None of the numbers in this table were measured. They are the electron affinity and minimum direct gap of 14 films that contain potassium, computed with HSE06@PBE in GPAW. These calculations start from structures that had already been relaxed, using PBEsol rather than the method applied here.

| crystal | crystal structure | film | electron affinity (eV) | minimum direct gap (eV) |
|---|---|---|---|---|
| K2GeF6(10-10) | P-3m1 | 19.5 Å | 0.88 | 8.36 |
| KSbF6(001) | Fm-3m | 13.6 Å | 3.73 | 7.74 |
| KNaF2(11-20) | R-3m | 8.7 Å | 0.87 | 6.76 |
| RbK2Cl3(110) | I4/mmm | 12.7 Å | 0.98 | 6.18 |
| K2Na3Cl5(001) | – | 14 Å, K at the surface | 0.71 | 5.86 |
| K3Se2Cl3O7(010) | – | 8 Å, Se at the surface | 2.95 | 3.54 |
| KInS2(110) | I-42d | 10.1 Å | 2.83 | 3.22 |
| KAlTe2(101) | I4/mcm | 8.0 Å | 2.44 | 2.89 |
| K4TeSe(11-20) | R-3m | 5.6 Å | 1.59 | 2.56 |
| K3Na2Bi5S10(11-20) | – | 10 Å, Na at the surface | 3.48 | 1.73 |
| RbKPtC2(11-20) | – | 10 Å, Rb at the surface | 1.14 | 1.66 |
| K4HgP2(11-20) | R-3m | 11.2 Å | 1.84 | 1.23 |
| K3Sb(0001) | P6_3/mmc | 21.4 Å | 1.74 | 1.03 |
| K4ZnP2(11-20) | R-3m | 8.4 Å | 2.31 | 0.93 |

Among these crystals, no consistent link between the electron affinity and the minimum direct gap stands out. Of all the crystals in the table, KSbF6(001) has the largest electron affinity, at 3.73 eV, and K2Na3Cl5(001) has the smallest, at 0.71 eV.